**Formation energy and longitudinal speed of sound of crystals of space group Cmmm that contain tin**

For 10 crystals of space group Cmmm that contain tin, formation energy and longitudinal speed of sound were calculated with PET-OMat-S using UPET. The results are listed below.

\begin{tabular}{lrr}
\hline
crystal & formation energy (eV/atom) & longitudinal speed of sound (km/s) \\
\hline
Al3Sn & 0.1465 & 4.623 \\
Co2IrSn3 & -0.1260 & 4.646 \\
CoIr2Sn3 & -0.1429 & 4.509 \\
Ge3SnS4 & -0.2456 & 4.940 \\
VSnS4 & -0.4192 & 5.585 \\
MoSnS4 & -0.2684 & 5.134 \\
SnPb3S4 & -0.5180 & 3.606 \\
CaSnS2 & -1.2807 & 5.007 \\
Ge3SnSe4 & -0.2517 & 4.103 \\
Cd3SnS4 & -0.4792 & 4.277 \\
\hline
\end{tabular}

Knowing formation energy gives no clear indication of longitudinal speed of sound for these crystals. Values of formation energy range from -1.2807 eV/atom for CaSnS2 to 0.1465 eV/atom for Al3Sn.